### Calculated Young's modulus and minimum optical phonon frequency of crystals of space group P-4m2

Here are 9 crystals of space group P-4m2 with their Young's modulus and minimum optical phonon frequency. Every value comes from a PBEsol calculation run in Quantum ESPRESSO.

```
crystal	Young's modulus (GPa)	min. optical phonon at Γ (cm⁻¹)
B2SbAs	239.9	152.99
ScAl5N6	221.3	122.72
ScGa5N6	203.8	86.42
AlBAs2	153.1	115.83
ScIn5N6	132.7	64.74
MgCuO2	112.7	197.74
InAlSb2	63.3	47.67
Zn3HgSe4	63.3	25.94
Hg2TeS	30.3	16.81
```

Of all the crystals here, B2SbAs has the highest Young's modulus (239.9 GPa) and Hg2TeS the lowest (30.3 GPa). Look down the table and a trend appears: crystals whose minimum optical phonon frequency is higher usually have a Young's modulus that is higher. Compare MgCuO2 with ScGa5N6. MgCuO2 has a higher minimum optical phonon frequency, 197.74 cm⁻¹ against 86.42 cm⁻¹, and still its Young's modulus, at 112.7 GPa, is lower than that of ScGa5N6, at 203.8 GPa. On average, the Young's modulus is 185.9 GPa for the 3 crystals that contain scandium and 110.4 GPa for the others.